I ran GLLB-SC calculations in GPAW for 15 crystals that contain selenium, and the table below gives the minimum direct gaps that came out of them. I should add that the structures used here had already been relaxed with r2SCAN. The mean atomic mass in the table is not a result of the calculations but follows directly from the formula.

```
crystal            minimum direct gap (eV)  mean atomic mass (u)
Cd4HgSe5 (P3m1)                       0.65                 104.5
Tl3Se3N (R3m)                         0.67                 123.4
Cd3HgSe2S2 (P3m1)                     0.96                  95.0
ZnCd5Se6 (P3m1)                       1.39                  91.8
CdSe (wurtzite)                       1.46                  95.7
ZnCd3Se4 (Pm)                         1.50                  89.8
Sn4Se3S5 (R3m)                        1.52                  72.7
ZrSe2 (Pca2_1)                        1.67                  83.1
ZnCdSe2 (Pmc2_1)                      1.71                  83.9
ZnCdSeS (Pm)                          1.90                  72.2
Ga2Se3 (Cc)                           2.23                  75.3
MgZn3Se4 (P3m1)                       2.59                  67.0
SnSeS (Cc)                            2.91                  76.6
MgCdSeS (P3m1)                        3.21                  61.9
K6ZnSe4 (P6_3mc)                      4.36                  56.0
```

The largest minimum direct gap belongs to K6ZnSe4 and the smallest minimum direct gap belongs to Cd4HgSe5, with values of 4.36 eV and 0.65 eV. The minimum direct gap tends to move opposite to the mean atomic mass, in the sense that crystals whose mean atomic mass is higher mostly have a smaller minimum direct gap. SnSeS and ZnCdSeS go against the trend. With a mean atomic mass of 76.6 u, SnSeS lies above ZnCdSeS at 72.2 u, while its minimum direct gap is larger, at 2.91 eV against 1.90 eV. I also found ZnCdSe2 and Sn4Se3S5 running the other way. The mean atomic mass of ZnCdSe2 is higher than that of Sn4Se3S5, 83.9 u versus 72.7 u, and yet the minimum direct gap of ZnCdSe2 is larger, at 1.71 eV versus 1.52 eV.